**Computed work function, density of states near the Fermi level and mean nearest-neighbour distance for films with (001) faces**

The table below lists the work function, density of states near the Fermi level and mean nearest-neighbour distance of 9 films with (001) faces. All values were calculated with r2SCAN in the unnamed code.

| crystal | crystal structure | film | work function (eV) | DOS within 0.2 eV of the Fermi level (states/eV per atom) | mean nearest-neighbour distance (Å) |
|---|---|---|---|---|---|
| AlCo(001) | P2_13 | 9.2 Å | 4.53 | 0.99 | 2.363 |
| HfNbO4(001) | I4_1/a | 5.2 Å | 3.66 | 0.75 | 1.948 |
| ScC(001) | rock salt | 18.5 Å | 4.32 | 0.73 | 2.318 |
| TiSi2(001) | Fddd | 4.2 Å | 3.86 | 0.67 | 2.459 |
| CuAgSn(001) | – | 13 Å, Sn at the surface | 4.53 | 0.45 | 2.709 |
| NiPdSiGe(001) | P2_1 | 16.7 Å | 4.52 | 0.39 | 2.359 |
| Zn2InTe3(001) | – | 9 Å, Zn at the surface | 4.37 | 0.31 | 2.817 |
| Al3Cu2Au(001) | – | 13 Å, Au at the surface | 4.78 | 0.27 | 2.521 |
| YP(001) | rock salt | 14.0 Å | 3.99 | 0.05 | 2.807 |

A tendency was apparent for the mean nearest-neighbour distance to be smaller in crystals whose density of states near the Fermi level was higher. An exception to this tendency was AlCo(001): its density of states near the Fermi level was higher than that of ScC(001) (0.99 states/eV per atom against 0.73 states/eV per atom), yet its mean nearest-neighbour distance was larger (2.363 Å against 2.318 Å). The highest density of states near the Fermi level in the table was found for AlCo(001) (0.99 states/eV per atom), the lowest for YP(001) (0.05 states/eV per atom).